## Band gap and mean nearest-neighbour distance for a set of crystals of space group C2/m that contain oxygen

The table below lists band gap and mean nearest-neighbour distance for 14 crystals of space group C2/m that contain oxygen, all calculated at the PBE level with CP2K.

```json
[
  {"crystal": "La2V2O9", "band gap (eV)": 0.000, "mean nearest-neighbour distance (Å)": 1.93},
  {"crystal": "HfIrRu2O8", "band gap (eV)": 0.000, "mean nearest-neighbour distance (Å)": 1.99},
  {"crystal": "La2Ta2O9", "band gap (eV)": 0.000, "mean nearest-neighbour distance (Å)": 2.02},
  {"crystal": "LaMg2TaO6", "band gap (eV)": 2.926, "mean nearest-neighbour distance (Å)": 2.02},
  {"crystal": "BaZrAg2O4", "band gap (eV)": 2.061, "mean nearest-neighbour distance (Å)": 2.15},
  {"crystal": "NaVO2", "band gap (eV)": 0.000, "mean nearest-neighbour distance (Å)": 2.13},
  {"crystal": "Ca3PbO4", "band gap (eV)": 2.583, "mean nearest-neighbour distance (Å)": 2.41},
  {"crystal": "ZrTi3O8", "band gap (eV)": 1.853, "mean nearest-neighbour distance (Å)": 1.97},
  {"crystal": "LaTaSn2O6", "band gap (eV)": 1.643, "mean nearest-neighbour distance (Å)": 2.10},
  {"crystal": "La2Nb2O9", "band gap (eV)": 0.000, "mean nearest-neighbour distance (Å)": 2.02},
  {"crystal": "HfGa4O8", "band gap (eV)": 2.543, "mean nearest-neighbour distance (Å)": 1.92},
  {"crystal": "Ba2BiSbO6", "band gap (eV)": 1.341, "mean nearest-neighbour distance (Å)": 2.23},
  {"crystal": "Zr3SiO8", "band gap (eV)": 2.306, "mean nearest-neighbour distance (Å)": 1.94},
  {"crystal": "Sr2TaInO6", "band gap (eV)": 3.729, "mean nearest-neighbour distance (Å)": 2.12}
]
```

No clear connection between mean nearest-neighbour distance and band gap appears in these results. The mean nearest-neighbour distance of La2V2O9 (1.93 Å) is close to that of Zr3SiO8 (1.94 Å), but the band gap is not: 0.000 eV compared with 2.306 eV.